### Crystals of three elements: mean nearest-neighbour distance and Poisson's ratio

This table holds mean nearest-neighbour distance and Poisson's ratio for 11 crystals of three elements. The values come from MACE-MPA-0 calculations run in MACE 0.3.16.

```
crystal    structure  mean nearest-neighbour distance (Å)  Poisson's ratio
Zr4MoN5         R-3m                               2.2731           0.3150
Al2SiO5         Cmcm                               1.7907           0.2731
Cu3Au5Sn8       C2/m                               2.7305           0.3806
TiVO4             Pc                               1.8976           0.2929
Mg2PbP2        P-4m2                               2.7304           0.4002
CoNiPt2         Pmmm                               2.6558           0.3153
TaWMo2          P2/m                               2.7554           0.3386
YSbO4       I4_1/amd                               1.9712           0.3240
Si5GeSn2          Cm                               2.4579           0.2974
ZnCoTe2        P-4m2                               2.5623           0.2922
Fe2NiPt         Pmmm                               2.5431           0.3176
```

In most pairs, the crystal with the higher Poisson's ratio also has the larger mean nearest-neighbour distance. The tendency does not hold for YSbO4 and ZnCoTe2. The Poisson's ratio of YSbO4 is higher, at 0.3240 against 0.2922, but its mean nearest-neighbour distance is smaller: 1.9712 Å against 2.5623 Å.